Worked example: density and mean nearest-neighbour distance of crystals of space group Cmcm

For 7 crystals of space group Cmcm, the density and mean nearest-neighbour distance are given in the following table. The values were obtained from calculations with BEEF-vdW in VASP. It should be kept in mind that the mean atomic mass follows from the formula and is not a result of the calculations.

\begin{tabular}{lrrr}
\hline
crystal & density (g/cm³) & mean nearest-neighbour distance (Å) & mean atomic mass (u) \\
\hline
Cu2Pt & 13.1 & 2.64 & 107.4 \\
Zr3Te2Se & 7.3 & 2.85 & 101.3 \\
ZrGe2 & 7.0 & 2.71 & 78.8 \\
TiCu2 & 7.1 & 2.61 & 58.3 \\
AlCu2 & 6.6 & 2.59 & 51.4 \\
ZrSi2 & 4.9 & 2.58 & 49.1 \\
Al2O3 & 4.0 & 1.88 & 20.4 \\
\hline
\end{tabular}

A higher mean atomic mass mostly goes with a larger mean nearest-neighbour distance in this table, but not in every case. Not all crystals follow the trend, as Cu2Pt and Zr3Te2Se show. The mean atomic mass is higher for Cu2Pt (107.4 u versus 101.3 u), but the mean nearest-neighbour distance of Cu2Pt, 2.64 Å, is smaller than that of Zr3Te2Se, 2.85 Å. The largest mean nearest-neighbour distance in the table is found for Zr3Te2Se (2.85 Å), and the smallest mean nearest-neighbour distance for Al2O3 (1.88 Å).